# Table of maximum atomic spin moment and work function for films with (10-10) faces that contain phosphorus

Here the calculated maximum atomic spin moment and work function are shown for 7 films with (10-10) faces that contain phosphorus. The values come from PBEsol calculations carried out in VASP.

| crystal | film | max. spin moment of an atom (μB) | work function (eV) |
|---|---|---|---|
| V3P2Se(10-10) | 8 Å, Se at the surface | 0.2 | 4.29 |
| V3P2S(10-10) | 8 Å, S at the surface | 0.3 | 4.38 |
| V3AsP2(10-10) | 8 Å, As at the surface | 0.5 | 4.81 |
| Ti2Cr2Sb3P(10-10) | 14 Å, P at the surface | 2.7 | 4.61 |
| CrPdSbP(10-10) | 7 Å, P at the surface | 2.7 | 4.92 |
| Mn3Sb2P(10-10) | 10 Å, P at the surface | 3.1 | 4.73 |
| CrPtSbP(10-10) | 7 Å, P at the surface | 3.1 | 4.95 |

In this table, a larger maximum atomic spin moment mostly goes along with a larger work function. One exception is Mn3Sb2P(10-10) compared with CrPdSbP(10-10): its maximum atomic spin moment is larger, 3.1 μB against 2.7 μB, but its work function of 4.73 eV is smaller than the 4.92 eV of CrPdSbP(10-10). The 3 crystals that contain vanadium have a mean work function of 4.49 eV, against 4.80 eV for the rest. The work function ranges from 4.29 eV for V3P2Se(10-10) to 4.95 eV for CrPtSbP(10-10).